# Crystals of space group I-4m2: longitudinal speed of sound and bulk modulus

For 7 crystals of space group I-4m2 we have calculated the longitudinal speed of sound and bulk modulus with SevenNet-0, using SevenNet, and the results are collected in the following table. One column stands apart: the mean atomic mass is fixed by the formula and is not a result of the calculations.

| crystal | longitudinal speed of sound (km/s) | bulk modulus (GPa) | mean atomic mass (u) |
|---|---|---|---|
| La2Ti3MnO10 | 6.366 | 131.08 | 40 |
| Lu2VAsS8 | 3.611 | 40.58 | 61 |
| Ga2CuPSe2 | 4.437 | 66.75 | 65 |
| LuTaSiGeO8 | 6.498 | 192.40 | 49 |
| ZrCoNiSi2 | 6.061 | 170.56 | 53 |
| TaVBi2O8 | 4.887 | 123.54 | 65 |
| LaTaSi2O8 | 6.738 | 182.25 | 42 |

Of all the crystals in the table, LuTaSiGeO8 has the highest bulk modulus, 192.40 GPa, and Lu2VAsS8 the lowest, 40.58 GPa. As a broad tendency, the crystals with the higher longitudinal speed of sound are also those with the higher bulk modulus, but the tendency admits exceptions. Exceptions exist, and La2Ti3MnO10 and ZrCoNiSi2 provide one. Although La2Ti3MnO10 has the higher longitudinal speed of sound of the two, 6.366 km/s against 6.061 km/s, its bulk modulus of 131.08 GPa is lower than that of ZrCoNiSi2, 170.56 GPa. Among the 3 crystals that contain silicon, the mean bulk modulus is 181.74 GPa. The remaining crystals have a mean of 90.49 GPa.